The table below lists the density of states near the Fermi level and defect formation energy of 9 point defects in crystals that contain sulfur, calculated with PBE+D3(BJ) in GPAW.

| crystal | crystal structure | defect | DOS within 0.4 eV of the Fermi level (states/eV per atom) | defect formation energy (eV) |
|---|---|---|---|---|
| TiPt2Se4S2 | P3m1 | Ti vacancy, cell of 35 atoms | 0.3 | 5.281 |
| LiTi3S6 | P-3m1 | Li vacancy, cell of 39 atoms | 0.3 | 2.023 |
| TaSnS4 | P2/m | Cu interstitial, cell of 25 atoms | 0.3 | -0.078 |
| Hf2TeS3 | P3m1 | Te vacancy, cell of 23 atoms | 0.3 | 2.866 |
| TiSnTeS3 | P3m1 | Te interstitial, cell of 25 atoms | 0.4 | 2.273 |
| TiS2 | CdI2 type | Ti interstitial, cell of 28 atoms | 0.4 | -2.963 |
| TiSeS | P3m1 | Se interstitial, cell of 28 atoms | 0.4 | 2.491 |
| TiMoS4 | P-6m2 | Ti interstitial, cell of 25 atoms | 0.4 | -2.375 |
| Ta3NbS8 | C2/m | S vacancy (site 1 of 4), cell of 23 atoms | 0.5 | 3.432 |

The density of states near the Fermi level does not follow the defect formation energy in any clear way here. Start with the extremes: the defect formation energy is highest for the Ti vacancy in TiPt2Se4S2, at 5.281 eV, and lowest for the Ti interstitial in TiS2, at -2.963 eV. We treat the defects as neutral and take the pure elements as the source and sink of atoms for their energies.